Computed onset of strong absorption and refractive index at 589 nm for a set of crystals of three elements

For 7 crystals of three elements I computed the onset of strong absorption and refractive index at 589 nm with r2SCAN (shifted to the HSE06 gap) in VASP 6.6.1. The table gives the results.

| crystal | onset of absorption above 10 per μm (eV) | refractive index at 589 nm |
|---|---|---|
| CdSiP2 (P-4m2) | 2.950 | 3.140 |
| Ba3P2S8 (P-3m1) | 4.429 | 2.282 |
| SnPbO3 (cubic perovskite) | 4.766 | 2.278 |
| CaWS4 (I4_1/a) | 2.460 | 3.201 |
| Al6As5N (P31m) | 3.409 | 3.116 |
| ZnGeO3 (R-3) | 5.587 | 1.905 |
| CuAsN2 (I-42d) | 2.847 | 2.906 |

The onset of strong absorption and the refractive index at 589 nm tend to run against each other: a higher onset of strong absorption mostly comes with a lower refractive index at 589 nm. CdSiP2 and CuAsN2 go against this. CdSiP2 has the higher onset of strong absorption of the two (2.950 eV against 2.847 eV), but its refractive index at 589 nm of 3.140 is higher than the 2.906 of CuAsN2. The onset of strong absorption ranges from 2.460 eV for CaWS4 to 5.587 eV for ZnGeO3.